## Carbon-doped crystals that contain nitrogen: substitution energy, distance to the site's neighbours and maximum gap near the Fermi level

For 8 carbon-doped crystals that contain nitrogen, substitution energy, distance to the site's neighbours and maximum gap near the Fermi level were calculated with PBEsol, using VASP.

```
crystal   crystal structure                     defect  substitution energy (eV)  mean distance to neighbours (Å)  max. gap near the Fermi level (eV)
Hf3N4                 I-43d  C-doped, cell of 28 atoms                      3.54                             2.39                                0.80
Sc3Ga2N5               C2/m  C-doped, cell of 30 atoms                      3.60                             2.20                                0.57
Sc3Al2N5               R-3m  C-doped, cell of 40 atoms                      4.22                             2.16                                0.22
Al2InN3              P6_3mc  C-doped, cell of 36 atoms                      3.72                             2.06                                0.88
GaAl3N4               Pm-3m  C-doped, cell of 32 atoms                      4.41                             2.05                                1.47
YGa4InN6               P3m1  C-doped, cell of 36 atoms                      3.26                             2.05                                1.03
Al4PN3                   Pm  C-doped, cell of 32 atoms                      3.02                             1.92                                0.27
Si3Sn3N8                P-6  C-doped, cell of 28 atoms                      3.68                             1.83                                0.57
```

C-doped GaAl3N4 has the largest maximum gap near the Fermi level in the table, 1.47 eV, and C-doped Sc3Al2N5 the smallest, 0.22 eV. Sorting by the substitution energy leaves the maximum gap near the Fermi level without a clear pattern. Averaged over the 3 crystals that contain gallium, the maximum gap near the Fermi level is 1.02 eV. The remaining crystals average 0.55 eV. The defects are neutral. Their energies refer to atoms exchanged with the pure elements.